This brief covers 15 crystals of space group P4/mmm. Their elastic constant C11, longitudinal speed of sound and elastic constant C33, as listed in the table, were calculated with PBEsol in VASP. These results do not indicate whether each crystal can actually be prepared. Some of the crystals exist only in calculations.

| crystal | C11 (GPa) | longitudinal speed of sound (km/s) | C33 (GPa) |
|---|---|---|---|
| RbZn4As3 | 92 | 3.43 | 51.39 |
| CsGeI2Cl | 54 | 3.07 | 56.35 |
| Y3Zn2Pd | 120 | 4.40 | 108.59 |
| ZnAg | 126 | 3.92 | 114.18 |
| ScAlP2 | 193 | 7.42 | 197.50 |
| Ti2Al5Co | 233 | 7.52 | 212.58 |
| Al5CoNi4 | 226 | 6.76 | 217.67 |
| AuPt | 318 | 3.70 | 258.28 |
| ScAlIn2O6 | 245 | 6.43 | 261.69 |
| TaAl5CuW | 235 | 5.97 | 297.25 |
| NaLaSi2O6 | 368 | 8.67 | 298.47 |
| NaPbO2 | 163 | 4.74 | 310.46 |
| NiMo | 459 | 6.27 | 331.00 |
| Ti3Ru2Mo | 363 | 6.31 | 368.06 |
| YSc5N6 | 405 | 9.30 | 405.94 |

The highest elastic constant C33 in the table belongs to YSc5N6 (405.94 GPa). The lowest belongs to RbZn4As3 (51.39 GPa). The table shows a tendency for elastic constant C11 and elastic constant C33 to increase together: where the elastic constant C11 is higher, the elastic constant C33 is mostly higher. The tendency does not hold for AuPt compared with NaPbO2. Although the elastic constant C11 of AuPt is higher, 318 GPa as opposed to 163 GPa, its elastic constant C33 of 258.28 GPa is lower than the 310.46 GPa of NaPbO2.